# Selected point defects in crystals that contain strontium: calculated maximum shift of a host atom, maximum gap near the Fermi level, defect formation energy and outward shift of the neighbours

For each of 7 point defects in crystals that contain strontium, the table gives the maximum shift of a host atom, maximum gap near the Fermi level, defect formation energy and outward shift of the neighbours as calculated with LDA in VASP 6.6.1.

| crystal | crystal structure | defect | max. shift of a host atom (Å) | max. gap near the Fermi level (eV) | defect formation energy (eV) | mean outward shift of neighbours (Å) |
|---|---|---|---|---|---|---|
| Sr2CaF6 | P-3m1 | Sr vacancy, cell of 35 atoms | 0.17 | 7.044 | 14.689 | 0.1 |
| SrF2 | fluorite | Sr vacancy, cell of 23 atoms | 0.15 | 7.042 | 2.222 | 0.1 |
| Sr3ZrTi2O9 | P-3m1 | Ti vacancy, cell of 29 atoms | 0.31 | 2.136 | 16.788 | 0.1 |
| Ba2SrTi3O9 | P4mm | O vacancy (site 3 of 6), cell of 29 atoms | 0.12 | 1.879 | 5.950 | 0.1 |
| SrSe2 | I4/mcm | Sr vacancy, cell of 23 atoms | 0.15 | 0.479 | 1.065 | 0.0 |
| SrAu2Se4 | I4_1/a | Au vacancy, cell of 27 atoms | 0.96 | 0.371 | 1.744 | -0.4 |
| Sr4SiIBr3 | P-43m | Sr vacancy, cell of 35 atoms | 2.47 | 0.216 | 1.650 | 0.9 |

A higher defect formation energy mostly goes with a larger maximum gap near the Fermi level in these crystals. A deviation: the Ti vacancy in Sr3ZrTi2O9 has defect formation energy 16.788 eV and maximum gap near the Fermi level 2.136 eV, while the Sr vacancy in Sr2CaF6 has defect formation energy 14.689 eV and maximum gap near the Fermi level 7.044 eV. Although the defect formation energy of the Ti vacancy in Sr3ZrTi2O9 is higher, its maximum gap near the Fermi level is smaller. The maximum gap near the Fermi level ranges from 0.216 eV for the Sr vacancy in Sr4SiIBr3 to 7.044 eV for the Sr vacancy in Sr2CaF6.

Energies are for neutral defects. Atoms removed or added are exchanged with the pure elements.